We calculated the lattice parameter b and maximum zone-centre phonon frequency without LO shift of 7 crystals of space group I2_12_12_1 that contain selenium with PBEsol. The runs were done in the unnamed code. The table shows the results.

```
crystal   b (Å)  max. phonon at Γ, no LO shift (cm⁻¹)
AlAgSeS   5.840                                419.73
AlCuSeS   5.403                                411.32
AlAuSeS   5.715                                410.52
LiGaSeS   5.770                                371.90
LiInSeS   5.881                                364.79
Zn2HgSe3  6.932                                221.52
GaAuTeSe  6.067                                212.78
```

The lattice parameter b ranges from 5.403 Å for AlCuSeS to 6.932 Å for Zn2HgSe3. Crystals with a higher maximum zone-centre phonon frequency without LO shift mostly have a smaller lattice parameter b. AlAgSeS is an exception. Its maximum zone-centre phonon frequency without LO shift is higher than that of AlAuSeS (419.73 cm⁻¹ against 410.52 cm⁻¹). But its lattice parameter b is larger: 5.840 Å against 5.715 Å. Consider AlCuSeS 5.403 Å, AlAgSeS 5.840 Å, AlAuSeS 5.715 Å. One element goes down a group from each crystal to the next. The lattice parameter b does not change in one direction. Among the crystals, 3 contain aluminium. On average, their lattice parameter b is 5.653 Å. The remaining crystals average 6.162 Å. Not every crystal in this list may be possible to make. The calculations do not decide this. Some exist only on paper.